**Calculated formation energy and mean nearest-neighbour distance for crystals of space group P-4m2**

SevenNet 0.13.0 calculations with SevenNet-l3i5 gave the formation energy and mean nearest-neighbour distance of the 11 crystals of space group P-4m2 set out in the table. The mean atomic mass is not a calculated result. It follows directly from the formula.

| crystal | formation energy (eV/atom) | mean nearest-neighbour distance (Å) | mean atomic mass (u) |
|---|---|---|---|
| Zn5CdO6 | -1.35 | 2.0248 | 45 |
| Fe2Co3Ni3 | -0.05 | 2.4860 | 58 |
| ZrTiO4 | -3.05 | 2.0049 | 34 |
| BaNa2Sr3Li2H12 | -0.37 | 2.0929 | 24 |
| LiMg2In2Ni3 | -0.24 | 2.6869 | 58 |
| ZrTi3O8 | -3.10 | 1.9846 | 30 |
| Mn2AgPdAs2 | -0.08 | 2.6133 | 79 |
| ZrHf2SnO8 | -2.94 | 2.0576 | 58 |
| ZrHf2SiO8 | -2.95 | 1.9871 | 50 |
| HfTi2NbO8 | -2.88 | 1.9751 | 41 |
| Hf3TiO8 | -3.32 | 2.0239 | 59 |

Where the formation energy is higher, the mean nearest-neighbour distance is mostly larger as well, though not in every case. Compare HfTi2NbO8 and Hf3TiO8. Although HfTi2NbO8 has the higher formation energy (-2.88 eV/atom, with -3.32 eV/atom for Hf3TiO8), its mean nearest-neighbour distance is smaller, at 1.9751 Å against 2.0239 Å.

Another pair that goes against the trend is Fe2Co3Ni3 and LiMg2In2Ni3. The formation energy of Fe2Co3Ni3 is higher (-0.05 eV/atom vs -0.24 eV/atom), but its mean nearest-neighbour distance of 2.4860 Å is smaller than the 2.6869 Å of LiMg2In2Ni3. The largest mean nearest-neighbour distance in the table belongs to LiMg2In2Ni3 (2.6869 Å), and the smallest to HfTi2NbO8 (1.9751 Å).

Not all of these crystals need exist outside calculations. Some are purely hypothetical, and these results say nothing about whether they can be made.